Computed minimum direct gap, ionisation energy and electron affinity for films with (11-20) faces

Here we look at 8 films with (11-20) faces. For each one, r2SCAN calculations in the unnamed plane-wave code gave the minimum direct gap, ionisation energy and electron affinity shown in the table.

\begin{tabular}{lrrrrr}
\hline
crystal & crystal structure & film & minimum direct gap (eV) & ionisation energy (eV) & electron affinity (eV) \\
\hline
Zn4SeS3(11-20) & P3m1 & 7.7 Å & 3.059 & 6.34 & 3.3 \\
Mg2CdHgTe4(11-20) & P3m1 & 9.2 Å & 1.985 & 5.69 & 3.7 \\
Si(11-20) & P6\_3/mmc & 15.3 Å, H-capped & 1.396 & 4.65 & 3.5 \\
Zn2BeTeSe2(11-20) & P3m1 & 4.0 Å & 3.188 & 6.04 & 2.9 \\
GaInP2(11-20) & P3m1 & 10.0 Å & 1.876 & 5.51 & 3.8 \\
ZnCdTe2(11-20) & P3m1 & 6.6 Å & 2.389 & 5.70 & 3.4 \\
Li2NbBiO6(11-20) & R-3 & 7.9 Å & 1.562 & 7.36 & 5.8 \\
Al2InN3(11-20) & P3m1 & 6.5 Å & 1.585 & 5.45 & 3.9 \\
\hline
\end{tabular}

The electron affinity ranges from 2.9 eV for Zn2BeTeSe2(11-20) up to 5.8 eV for Li2NbBiO6(11-20). There is a clear tendency in the table. Crystals whose minimum direct gap is larger usually have an electron affinity that is smaller. An exception is GaInP2(11-20): its minimum direct gap is larger than that of Si(11-20) (1.876 eV against 1.396 eV), yet its electron affinity is larger (3.8 eV against 3.5 eV).